# Computed defect formation energy, outward shift of the neighbours and maximum shift of a host atom for point defects in crystals that contain oxygen

The table lists the defect formation energy, outward shift of the neighbours and maximum shift of a host atom of 13 point defects in crystals that contain oxygen, calculated with PBE in VASP.

| crystal | crystal structure | defect | defect formation energy (eV) | mean outward shift of neighbours (Å) | max. shift of a host atom (Å) |
|---|---|---|---|---|---|
| GaAgSn2O6 | R3 | Ga-on-Ag antisite, cell of 40 atoms | -1.5 | -0.357 | 0.358 |
| ZrHfO4 | P2_1 | Hf-on-Zr antisite, cell of 24 atoms | -0.3 | -0.014 | 0.017 |
| SrCaAl2O6 | P4/mmm | O vacancy (site 2 of 2), cell of 29 atoms | -0.1 | 0.176 | 0.209 |
| SnSiO4 | P-42_1m | Sn-on-Si antisite, cell of 24 atoms | 3.4 | 0.177 | 0.229 |
| Si3Ge2O10 | Imm2 | Ge-on-Si antisite (site 1 of 2), cell of 30 atoms | 3.5 | 0.073 | 0.533 |
| NaScO2 | R-3m | Na vacancy, cell of 27 atoms | 3.8 | 0.066 | 0.067 |
| Mg4SiSnO8 | F-43m | Si-on-Mg antisite, cell of 28 atoms | 3.9 | -0.017 | 0.219 |
| TiSnPb2O6 | Amm2 | O vacancy (next to 2 Ti), cell of 29 atoms | 4.5 | 0.155 | 0.322 |
| Ba2SrTi3O9 | Pmm2 | O vacancy (site 5 of 6), cell of 29 atoms | 5.5 | 0.110 | 0.117 |
| ScTaSi2O8 | I-4m2 | O vacancy (site 1 of 2), cell of 35 atoms | 5.5 | -0.217 | 0.224 |
| Zr3HfO8 | Amm2 | O vacancy (site 1 of 6), cell of 23 atoms | 5.9 | -0.061 | 0.096 |
| ZrHf3O8 | Pmm2 | O vacancy (site 2 of 6), cell of 23 atoms | 6.1 | -0.083 | 0.113 |
| LaCuSeO | P4/nmm | La vacancy, cell of 31 atoms | 8.0 | 0.241 | 0.242 |

The Hf-on-Zr antisite in ZrHfO4 sits at the bottom of the maximum shift of a host atom range with 0.017 Å, and the Ge-on-Si antisite in Si3Ge2O10 at the top with 0.533 Å. No clear trend connects outward shift of the neighbours with maximum shift of a host atom in this set. The 3 crystals that contain zirconium have a mean maximum shift of a host atom of 0.075 Å, the others one of 0.252 Å. The energies listed are for neutral defects. Atoms removed or added are exchanged with the pure elements.